# Table of point defects in crystals that contain silver with change in volume per atom and maximum atomic spin moment

6 point defects in crystals that contain silver, each with its change in volume per atom and maximum atomic spin moment. The numbers come from my PBEsol calculations in GPAW.

```
crystal	crystal structure	defect	change in volume (%)	max. spin moment of an atom (μB)
K3Ag3As2	R-3m	Ge-doped, cell of 32 atoms	0.06	0.10
GaAgSe2	I-42d	6.25% Sb	1.14	0.17
Cu3AgI4	P-43m	Cd-doped, cell of 32 atoms	1.82	0.17
Al4Co2NiAg	Pmmm	25% Au	4.78	0.67
AlCoAg	P3m1	Pb-doped, cell of 27 atoms	3.01	1.16
Cu2AgPt	Pmm2	25% Mn	1.87	3.58
```

Crystals with a larger maximum atomic spin moment mostly have a larger change in volume per atom too. Compare Cu2AgPt with 25% Mn and Al4Co2NiAg with 25% Au. The maximum atomic spin moment of Cu2AgPt with 25% Mn is larger (3.58 μB against 0.67 μB), but its change in volume per atom, 1.87 %, is smaller than that of Al4Co2NiAg with 25% Au, 4.78 %. Of all entries, Al4Co2NiAg with 25% Au has the largest change in volume per atom (4.78 %) and Ge-doped K3Ag3As2 the smallest (0.06 %).